Electron affinity, mean nearest-neighbour distance, surface energy and band gap in films with (100) faces that contain oxygen, computed values

Below are electron affinity, mean nearest-neighbour distance, surface energy and band gap for 15 films with (100) faces that contain oxygen. All numbers come from PBEsol calculations run in Quantum ESPRESSO 7.5.

```
crystal,crystal structure,film,electron affinity (eV),mean nearest-neighbour distance (Å),surface energy (J/m²),band gap (eV)
Mg4ZnO5(100),C2/m,4.3 Å,3.8,1.8572,3.012,0.547
Al3Cu2AgO6(100),C2/m,19.4 Å,5.0,1.8598,2.809,0.555
Ba2Sr2P2O(100),I4/mmm,9.6 Å,1.5,2.7502,0.662,0.750
ZnSb2O6(100),P4_2/mnm,9.4 Å,6.6,1.9723,1.150,1.462
SnO2(100),P4_2/mnm,7.2 Å,6.4,2.0293,1.276,1.621
TiO2(100),rutile,9.2 Å,5.3,1.8445,0.803,2.411
SrCaTi2O6(100),I-42m,8.1 Å,3.7,1.9800,1.073,2.489
AlInO3(100),C2/m,6.3 Å,4.2,1.8547,0.463,2.624
ZrSiO4(100),I-4m2,5.6 Å,2.7,1.7652,0.735,3.226
NbAlO4(100),C2/m,11.6 Å,4.4,1.8626,1.445,3.360
KLaC2O6(100),Pmn2_1,5.1 Å,2.3,1.5140,0.674,3.595
BaCO3(100),C2/m,6.7 Å,1.5,1.5531,0.341,3.919
ZrHfO4(100),Cmmm,6.8 Å,3.4,1.9886,0.866,4.010
ScAlO3(100),C2/m,12.3 Å,2.3,1.8292,0.613,4.227
LiTaO3(100),Cmcm,6.6 Å,3.6,1.8755,0.141,4.290
```

Broadly, where the band gap is larger, the surface energy is lower. Compare NbAlO4(100) with Ba2Sr2P2O(100). The band gap of NbAlO4(100) is 3.360 eV, that of Ba2Sr2P2O(100) 0.750 eV, and yet the surface energy of NbAlO4(100) (1.445 J/m²) is higher than that of Ba2Sr2P2O(100) (0.662 J/m²). Likewise for ZrHfO4(100) against AlInO3(100): the band gap of ZrHfO4(100) is larger, 4.010 eV against 2.624 eV, yet its surface energy is higher, 0.866 J/m² against 0.463 J/m². At 4.290 eV, the band gap of LiTaO3(100) is the largest in the set, while Mg4ZnO5(100) sits at the bottom with 0.547 eV.